## Calculated values of effective electron mass and minimum direct gap, crystals that contain lithium

Values of effective electron mass and minimum direct gap were calculated for 8 crystals that contain lithium using LDA in Quantum ESPRESSO and are tabulated here. Before the present calculations, each structure was relaxed with PBE. The mean atomic mass is computed from the formula and is not an output of the calculations.

| crystal | mean atomic mass (u) | electron mass (mₑ) | minimum direct gap (eV) |
|---|---|---|---|
| LiCuIBr (R3m) | 69.32 | 0.22 | 1.0 |
| NaLi2TiCuSe4 (P-42m) | 51.57 | 1.16 | 1.8 |
| KLiTa2O6 (Pmm2) | 50.39 | 0.47 | 2.2 |
| LiTlF4 (R-3m) | 47.89 | 0.61 | 2.7 |
| LiSbF4 (R-3m) | 34.12 | 1.42 | 3.5 |
| LiGaF4 (R-3m) | 25.44 | 0.58 | 4.5 |
| Li4SeS (R-3m) | 23.13 | 0.39 | 3.4 |
| LiAlF4 (R-3m) | 18.32 | 0.57 | 6.5 |

As a rule, the mean atomic mass falls as the minimum direct gap rises, although individual crystals deviate. Compare LiSbF4 and Li4SeS: the minimum direct gap is 3.5 eV for LiSbF4 and 3.4 eV for Li4SeS, so LiSbF4 has the larger minimum direct gap. Its mean atomic mass is nevertheless higher, at 34.12 u against 23.13 u.